Here the calculated density and volume per atom are shown for 15 crystals of space group C2/m. The values come from MEAM calculations carried out in LAMMPS. The mean atomic mass follows from the formula of each crystal, so it is known before any calculation is run.

```
crystal  mean atomic mass (u)  density (g/cm³)  volume per atom (Å³)
FeNi4                   58.12             8.63                 11.19
NiCu                    61.12             8.94                 11.35
Ni3Cu4                  61.47             8.94                 11.41
Fe4Ni                   56.41             8.03                 11.66
Ni5Pt                   81.42            11.52                 11.74
Ni4Pd                   68.24             9.58                 11.83
Ni3Pt                   92.79            12.87                 11.97
Cu5Pd                   70.69             9.74                 12.06
AlNi                    42.84             5.74                 12.38
Cu3Pt                   96.43            12.54                 12.77
NiPd                    82.56            10.48                 13.08
Cu2Pd5                  94.17            11.45                 13.65
Si4C                    24.87             2.60                 15.90
MgAl5                   26.54             2.51                 17.58
Li3Mg2                  13.89             1.09                 21.20
```

The two ends of the density column are Ni3Pt, whose value of 12.87 g/cm³ is the highest, and Li3Mg2, whose value of 1.09 g/cm³ is the lowest. The mean atomic mass mostly follows the density, so that a higher density tends to come with a higher mean atomic mass. NiPd and Ni5Pt are one counterexample. The density of Ni5Pt (11.52 g/cm³) is higher than that of NiPd (10.48 g/cm³), but the mean atomic mass of Ni5Pt (81.42 u) is lower than that of NiPd (82.56 u). That NiPd is less dense than Ni5Pt while having heavier atoms follows from the space they occupy. The volume per atom is 13.08 Å³ for NiPd and 11.74 Å³ for Ni5Pt, and because density is mean atomic mass over volume per atom, the larger volume makes NiPd the less dense one.